We calculated the maximum atomic spin moment, formation energy and volume per atom for 9 crystals of space group P6/mmm and collected the results in the table below. The method was PBE, and the program was VASP 6.6.1.

```
crystal      max. spin moment of an atom (μB)  formation energy (eV/atom)  volume per atom (Å³)
ScFe5                                     2.0                      −0.066                 13.28
YMn3CoB                                   2.0                      −0.127                 13.20
Lu5Co19B2C4                               1.6                      −0.240                 11.54
BaGa9Ni2                                  0.0                      −0.325                 18.72
BaAl9Fe2                                  0.0                      −0.324                 18.21
Y2NiSi3                                   0.0                      −0.864                 18.47
SrAl9Ni2                                  0.0                      −0.359                 17.78
TaV6Sn6                                   0.0                      −0.041                 18.09
Tl5Ni9B4                                  0.0                      −0.004                 13.93
```

When we sorted the crystals by volume per atom, the maximum atomic spin moment mostly went the other way: where the volume per atom was larger, the maximum atomic spin moment was usually smaller. Not all crystals followed this. Compared with Lu5Co19B2C4, ScFe5 had a larger volume per atom, 13.28 Å³ against 11.54 Å³, and still a larger maximum atomic spin moment, 2.0 μB against 1.6 μB. The volume per atom was largest for BaGa9Ni2 at 18.72 Å³ and smallest for Lu5Co19B2C4 at 11.54 Å³.